## Density, maximum atomic spin moment and mean nearest-neighbour distance for a set of crystals that contain chromium

For 12 crystals that contain chromium, the density, maximum atomic spin moment and mean nearest-neighbour distance were calculated with PBE using VASP 6.6.1. The values are given below. Unlike the other columns, the mean atomic mass is taken from the formula rather than from the calculations.

| crystal | density (g/cm³) | max. spin moment of an atom (μB) | mean nearest-neighbour distance (Å) | mean atomic mass (u) |
|---|---|---|---|---|
| Cr6CoCu (P-6m2) | 7.778 | 0.597 | 2.478 | 54 |
| CrH2 (I4/mmm) | 5.051 | 1.551 | 1.794 | 18 |
| Li2CrCoP2 (P-4m2) | 3.728 | 1.697 | 2.387 | 31 |
| BaSrCrBiSe6 (F-43m) | 5.458 | 2.577 | 2.751 | 96 |
| NbCrO4 (Imm2) | 3.245 | 2.669 | 1.884 | 35 |
| NbCrO4 (I4_1md) | 5.229 | 2.741 | 1.946 | 35 |
| Rb2NaCrF6 (Fm-3m) | 3.809 | 2.805 | 2.201 | 36 |
| CaCrO2 (P4/mmm) | 4.229 | 2.950 | 2.097 | 31 |
| MgCr2Se4 (spinel) | 4.741 | 2.997 | 2.558 | 63 |
| Zn2CrTe3 (Imm2) | 5.239 | 3.628 | 2.678 | 94 |
| VMnCrAlO6 (R3) | 4.721 | 4.075 | 1.930 | 28 |
| MnCrTe2 (P4/mmm) | 6.370 | 4.128 | 2.868 | 91 |

A higher mean atomic mass mostly goes together with a larger mean nearest-neighbour distance in this table. An exception is found for NbCrO4 (Imm2) and Li2CrCoP2: NbCrO4 (Imm2) has the higher mean atomic mass of the two (35 u against 31 u), yet its mean nearest-neighbour distance is smaller (1.884 Å against 2.387 Å). In terms of mean nearest-neighbour distance, MnCrTe2 comes out on top with 2.868 Å, and CrH2 at the bottom with 1.794 Å. Volumes calculated with PBE tend to be slightly too large, so the densities come out slightly too low.